Effective electron mass and minimum direct gap for crystals that contain sulfur: calculated values

For 11 crystals that contain sulfur, we calculated effective electron mass and minimum direct gap with WC as implemented in GPAW, and the results are collected below. Before these calculations, the crystal structures were relaxed with a different method, r2SCAN. Unlike the other columns, the mean atomic mass needs no calculation, since the formula fixes it.

| crystal | structure | mean atomic mass (u) | electron mass (mₑ) | minimum direct gap (eV) |
|---|---|---|---|---|
| GaAg2BiS4 | I-42m | 78 | 0.6 | 0.950 |
| AlGaAg2S4 | I-42m | 55 | 0.2 | 0.967 |
| Cu2GePbS4 | I-4 | 67 | 0.4 | 0.993 |
| ScGaAg2S4 | I-42m | 57 | 0.7 | 1.315 |
| AlGaAg2S4 | I-4 | 55 | 0.2 | 1.398 |
| ZnPbS2 | R3m | 84 | 0.3 | 1.487 |
| CuBSeS | P-4 | 46 | 0.5 | 1.513 |
| MgZn2SeS2 | P3m1 | 50 | 0.2 | 1.562 |
| LuScB2S6 | R-3 | 43 | 1.0 | 1.939 |
| K2S | antifluorite | 37 | 0.4 | 2.529 |
| AlPS4 | I-4 | 31 | 0.9 | 2.595 |

The mean atomic mass and the minimum direct gap tend to move in opposite directions: where the mean atomic mass is higher, the minimum direct gap is mostly smaller. Look at ZnPbS2 and AlGaAg2S4 (I-42m) to see that the rule is not strict: ZnPbS2 has a higher mean atomic mass (84 u against 55 u), but a larger minimum direct gap (1.487 eV against 0.967 eV).